# Crystals of three elements: densities

For 11 crystals of three elements, the densities were calculated with PBE in VASP 6.6.1 and are given below. The mean atomic mass is not a result of the calculations. It follows from the formula.

```
crystal    structure  density (g/cm³)  mean atomic mass (u)
Hf3NbN4       P4/mmm             12.4                    86
HfVN2           Pmmm             10.1                    64
TaNb3N4         Cmmm              9.9                    64
Nb4Co7Cu        P2/m              9.2                    71
In2AuSn2        C2/c              8.5                   133
TaAlO4          R-3m              7.8                    45
Zn2Hg3Te5       Imm2              6.7                   137
Al4NiPt         I422              6.6                    60
LiInO2          Cmmm              4.7                    38
MgCuO2          P3m1              4.2                    30
TiSi2O6           C2              2.4                    22
```

A higher density mostly goes with a higher mean atomic mass. Compare HfVN2 and Zn2Hg3Te5: density 10.1 g/cm³ and 6.7 g/cm³, mean atomic mass 64 u and 137 u. Despite the higher density, HfVN2 has the lower mean atomic mass.

Zn2Hg3Te5 is less dense than HfVN2 although its atoms are heavier, since each atom occupies more volume, 33.724 Å³ against 10.633 Å³. In the table, TiSi2O6 has the lowest density, 2.4 g/cm³, and Hf3NbN4 the highest, 12.4 g/cm³.